Here we present mean nearest-neighbour distance and maximum atomic spin moment for 6 crystals that contain tellurium, all calculated with PBE in GPAW 26.7.0.

| crystal | structure | mean nearest-neighbour distance (Å) | max. spin moment of an atom (μB) |
|---|---|---|---|
| Mn2ZnTe4 | spinel | 2.6968 | 3.68 |
| Mn3HgTe4 | P-3m1 | 2.8712 | 3.58 |
| Sr2NiTeO6 | I4/m | 2.0901 | 1.59 |
| MnTe2 | Fd-3m | 2.6851 | 3.08 |
| MnCoTe2 | P-3m1 | 2.6954 | 3.54 |
| MnCdTe2 | P4/mmm | 2.9765 | 4.19 |

In this set, the mean nearest-neighbour distance spans 2.0901 Å (Sr2NiTeO6) to 2.9765 Å (MnCdTe2). As a general tendency, the mean nearest-neighbour distance is larger in crystals whose maximum atomic spin moment is larger. An exception appears for Mn2ZnTe4 and Mn3HgTe4, where Mn2ZnTe4 has the larger maximum atomic spin moment (3.68 μB against 3.58 μB) but a smaller mean nearest-neighbour distance (2.6968 Å against 2.8712 Å).